Calculations with PET-MAD-S 1.6 in UPET 0.3.1 were performed for 8 point defects in crystals that contain germanium, and the resulting change in volume per atom and distance to the site's neighbours are collected in the table below.

```
crystal,crystal structure,defect,change in volume (%),mean distance to neighbours (Å)
SiGe,zinc blende,12.5% Bi,5.7,2.66
Ni3Pd3Si2Ge,P-6,"Bi-doped, cell of 27 atoms",4.6,2.69
Si5Ge3,R3m,5% As,0.6,2.47
SiGe2Sn,R3m,"Sb-doped, cell of 28 atoms",0.4,2.64
Ge7C,P3m1,3.57% Ga,-0.1,2.38
SiGe3Sn2,P3m1,"Al-doped, cell of 36 atoms",-1.5,2.51
Si2GeSn3N8,Pm,"Ga-doped, cell of 28 atoms",-3.0,1.91
Ge,diamond,3.12% B,-3.5,2.14
```

For most entries, a larger distance to the site's neighbours is accompanied by a larger change in volume per atom. An exception is found in Bi-doped Ni3Pd3Si2Ge and SiGe with 12.5% Bi: Bi-doped Ni3Pd3Si2Ge has the larger distance to the site's neighbours of the two (2.69 Å against 2.66 Å), yet its change in volume per atom is smaller than that of SiGe with 12.5% Bi (4.6 % against 5.7 %). Although the distance to the site's neighbours of SiGe with 12.5% Bi (2.66 Å) is close to that of Sb-doped SiGe2Sn (2.64 Å), their change in volume per atom differs clearly: 5.7 % against 0.4 %. A mean change in volume per atom of -1.4 % is found for the 3 crystals that contain tin, compared with 1.5 % for the rest. The largest change in volume per atom in the table is found for SiGe with 12.5% Bi (5.7 %), the smallest for Ge with 3.12% B (-3.5 %).